In this table you will find 9 point defects in crystals that contain oxygen. I computed their outward shift of the neighbours and maximum shift of a host atom with PET-OMat-S, running UPET 0.3.1.

```
crystal    crystal structure                                               defect  mean outward shift of neighbours (Å)  max. shift of a host atom (Å)
Ti2MnSnO6                 R3                  Mn-on-Sn antisite, cell of 40 atoms                                -0.131                          0.257
Mg5ZnO6                 C2/m    Zn-on-Mg antisite (site 1 of 3), cell of 24 atoms                                 0.027                          0.027
Sr2VCrO6               Fm-3m                         Sr vacancy, cell of 39 atoms                                 0.046                          0.190
Sr3P2O8                 R-3m           Sr vacancy (6-fold site), cell of 51 atoms                                 0.058                          0.125
MgZnGe2O6             Pmc2_1                         Mg vacancy, cell of 39 atoms                                 0.102                          0.143
K3NaCr2O8              P-3m1            O vacancy (site 2 of 2), cell of 27 atoms                                 0.211                          0.211
GaCuW2O8                  P2            W vacancy (4-fold site), cell of 23 atoms                                 0.214                          0.298
PbHBrO                  Pnma                         Pb vacancy, cell of 31 atoms                                 0.264                          0.968
TiSiO4                  Cmmm  O vacancy (next to 2 Si and 1 Ti), cell of 23 atoms                                 0.280                          0.318
```

Of the crystals in the table, the O vacancy in TiSiO4 has the largest outward shift of the neighbours (0.280 Å) and the Mn-on-Sn antisite in Ti2MnSnO6 the smallest (-0.131 Å). Where the outward shift of the neighbours is larger, the maximum shift of a host atom is mostly larger as well. I would point to the Sr vacancy in Sr3P2O8 and the Mn-on-Sn antisite in Ti2MnSnO6 as a case that goes against this. Although the Sr vacancy in Sr3P2O8 has the larger outward shift of the neighbours (0.058 Å, compared with -0.131 Å), its maximum shift of a host atom (0.125 Å) is smaller than that of the Mn-on-Sn antisite in Ti2MnSnO6 (0.257 Å).